# Table of densities of states near the Fermi level for crystals of space group P-6m2

The following table covers 10 crystals of space group P-6m2. Their densities of states near the Fermi level are not measured values but results of LDA calculations that I carried out with ABINIT 10.8.3. All structures had first been relaxed using PBEsol. The mean atomic mass in the table is not a result of the calculations but follows from the chemical formula.

| crystal | DOS within 0.2 eV of the Fermi level (states/eV per atom) | mean atomic mass (u) |
|---|---|---|
| Li6BiN | 0.05 | 33.1 |
| Sc2WN2O2 | 0.34 | 47.7 |
| Li6SbN | 0.03 | 22.2 |
| W2SiC | 0.32 | 101.9 |
| W2SiB | 0.59 | 101.6 |
| ZrWC2 | 0.64 | 74.8 |
| Sc2MoN2O2 | 0.43 | 35.1 |
| W2SiGe | 0.33 | 117.1 |
| Li2HfMoO4 | 0.65 | 44.0 |
| Li2ZrMoO4 | 0.65 | 33.1 |

W2SiC and W2SiB have nearly the same mean atomic mass (101.9 u and 101.6 u), yet their densities of states near the Fermi level differ clearly: 0.32 states/eV per atom against 0.59 states/eV per atom. The density of states near the Fermi level does not follow the mean atomic mass in any evident way here. Taking the 4 crystals that contain nitrogen as a group, I obtain a mean density of states near the Fermi level of 0.21 states/eV per atom, against 0.53 states/eV per atom for all other entries.